# Effective electron mass and mean nearest-neighbour distance for a set of sheets that contain tellurium

The following table collects the calculated effective electron mass and mean nearest-neighbour distance of 8 sheets that contain tellurium. The calculations were carried out in VASP 6.6.1 at the r2SCAN+D3(BJ) level.

| crystal | form | electron mass (mₑ) | mean nearest-neighbour distance (Å) |
|---|---|---|---|
| Ga2TeSe | 2 layers | 0.150 | 2.50 |
| GaTe | 2 layers | 0.268 | 2.55 |
| InSiTe3 | 3 layers | 0.276 | 2.57 |
| CrGeTe3 | single layer | 0.341 | 2.58 |
| AsPTe3 | single layer | 0.130 | 2.64 |
| InTe | 2 layers | 0.319 | 2.81 |
| BiSb5Te7Se2 | single layer | 0.133 | 2.96 |
| BiTeI | single layer | 0.209 | 3.12 |

With respect to the mean nearest-neighbour distance, the extremes are BiTeI at 3.12 Å and Ga2TeSe at 2.50 Å. Within this table, the effective electron mass and the mean nearest-neighbour distance show no clear relation.